**Calculated elastic constant C11 and elastic constant C12 for crystals of space group P-6**

Below are elastic constant C11 and elastic constant C12 of 13 crystals of space group P-6. All values come from PET-OMAD-S calculations in UPET 0.3.1.

```
crystal	C11 (GPa)	C12 (GPa)
Hf3Sn3N8	125.4	117.34
TaVC2	386.4	210.35
Pd4SiGe	252.7	160.75
Zr3Si3N8	139.6	118.75
Pd6SiGe2	241.7	158.16
Ta2NbV3C6	382.6	210.35
Ta2Pt6Si	339.3	248.90
Ta4NbVN6	477.4	213.44
Zr3Sn3N8	91.1	111.33
Ti3Sn3N8	137.6	114.97
Ta3V2WC6	396.9	217.70
V3Ga3N8	208.5	135.81
ZrPd4Si	240.3	166.59
```

Ta2Pt6Si has the highest elastic constant C12 in the table, 248.90 GPa. The lowest elastic constant C12, 111.33 GPa, belongs to Zr3Sn3N8. In most cases, the elastic constant C12 increases as the elastic constant C11 does.

The trend does not hold for TaVC2 and Ta2Pt6Si. With 386.4 GPa against 339.3 GPa, the elastic constant C11 of TaVC2 is higher, while its elastic constant C12, 210.35 GPa against 248.90 GPa, is lower. The series Ti3Sn3N8 114.97 GPa, Zr3Sn3N8 111.33 GPa, Hf3Sn3N8 117.34 GPa varies one element down a group, and the elastic constant C12 rises at some steps and falls at others.